### Fermi velocity, formation energy and density of crystals of two elements

Below, 9 crystals of two elements are listed together with their Fermi velocity, formation energy and density. All values were computed in CP2K with PBE+D3.

```
crystal    structure  mean Fermi velocity (×10⁵ m/s)  formation energy (eV/atom)  density (g/cm³)
NaSb     zinc blende                           3.261                        0.64            2.965
LuSe       rock salt                           8.700                       −1.61            9.594
GaN          WC type                           4.887                        0.36            6.775
InAs          P4/mmm                          10.771                        0.10            6.579
BP         NiAs type                          10.542                        0.71            3.438
LuS        NiAs type                           4.676                       −1.94            8.883
CsO2          I4/mmm                           0.800                       −0.87            3.646
InAs       rock salt                           8.184                       −0.07            6.745
AlCd            R-3m                          13.672                        0.11            5.995
```

The highest density in the table belongs to LuSe (9.594 g/cm³), the lowest density to NaSb (2.965 g/cm³). Formation energy and density are negatively correlated in this set: crystals whose formation energy is higher mostly have a lower density. This does not apply to every pair. GaN has a higher formation energy than CsO2 (0.36 eV/atom and −0.87 eV/atom) and nevertheless a higher density (6.775 g/cm³ and 3.646 g/cm³).